Crystals of two elements: computed maximum zone-centre phonon frequency without LO shift, shear modulus and c-axis product of resistivity and mean free path

Calculations with PBEsol in the unnamed code were carried out for 7 crystals of two elements, and the resulting maximum zone-centre phonon frequency without LO shift, shear modulus and c-axis product of resistivity and mean free path are collected in the table.

```json
[
  {"crystal": "In2Ni (P4/mmm)", "max. phonon at Γ, no LO shift (cm⁻¹)": 216.68, "shear modulus (GPa)": 41.8, "c-axis product of resistivity and mean free path (×10⁻¹⁶ Ω m²)": 8.6},
  {"crystal": "NbP (WC type)", "max. phonon at Γ, no LO shift (cm⁻¹)": 369.03, "shear modulus (GPa)": 119.9, "c-axis product of resistivity and mean free path (×10⁻¹⁶ Ω m²)": 30.5},
  {"crystal": "TaMo2 (CdI2 type)", "max. phonon at Γ, no LO shift (cm⁻¹)": 232.27, "shear modulus (GPa)": 107.3, "c-axis product of resistivity and mean free path (×10⁻¹⁶ Ω m²)": 6.9},
  {"crystal": "InPd5 (R32)", "max. phonon at Γ, no LO shift (cm⁻¹)": 211.38, "shear modulus (GPa)": 53.2, "c-axis product of resistivity and mean free path (×10⁻¹⁶ Ω m²)": 18.5},
  {"crystal": "InNi3 (I4/mmm)", "max. phonon at Γ, no LO shift (cm⁻¹)": 260.93, "shear modulus (GPa)": 57.4, "c-axis product of resistivity and mean free path (×10⁻¹⁶ Ω m²)": 6.9},
  {"crystal": "In2Pd (P4/mmm)", "max. phonon at Γ, no LO shift (cm⁻¹)": 176.35, "shear modulus (GPa)": 23.4, "c-axis product of resistivity and mean free path (×10⁻¹⁶ Ω m²)": 9.6},
  {"crystal": "In2Ir (I4/mcm)", "max. phonon at Γ, no LO shift (cm⁻¹)": 202.38, "shear modulus (GPa)": 45.6, "c-axis product of resistivity and mean free path (×10⁻¹⁶ Ω m²)": 13.0}
]
```

In this set of crystals, shear modulus and c-axis product of resistivity and mean free path do not appear to be related in any clear way.